Crystals that contain hafnium: calculated mean nearest-neighbour distance and Poisson's ratio

We calculate the mean nearest-neighbour distance and Poisson's ratio of 15 crystals that contain hafnium with PET-OMAD-S in UPET 0.3.1, and the table below gives the results.

| crystal | mean nearest-neighbour distance (Å) | Poisson's ratio |
|---|---|---|
| Hf3Pd5 (P4/mmm) | 2.76 | 0.3635 |
| HfIrSb (half-Heusler) | 2.72 | 0.3493 |
| HfNb3Si4 (Pm) | 2.53 | 0.2541 |
| HfTi2MoSi8 (Pm) | 2.50 | 0.2504 |
| HfSnS4 (C2/c) | 2.47 | 0.2830 |
| ZrHfCN (Pm) | 2.26 | 0.2292 |
| Hf3CN2 (C2/m) | 2.25 | 0.2293 |
| Zr2Hf3N5 (Immm) | 2.25 | 0.2589 |
| Zr3Hf2N5 (R-3m) | 2.25 | 0.2621 |
| Sc3HfN4 (Pm-3m) | 2.23 | 0.1653 |
| Zr2HfTaN4 (P3m1) | 2.22 | 0.2581 |
| ZrHf2TiN4 (Cmmm) | 2.20 | 0.2545 |
| Hf3Ti2MoN6 (C2/m) | 2.15 | 0.2760 |
| Mg4HfN4 (P-43m) | 2.11 | 0.2734 |
| HfO2 (Pa-3) | 2.10 | 0.3063 |

Of all entries, Hf3Pd5 shows the largest mean nearest-neighbour distance (2.76 Å) and HfO2 the smallest mean nearest-neighbour distance (2.10 Å). We find no clear link between Poisson's ratio and mean nearest-neighbour distance here.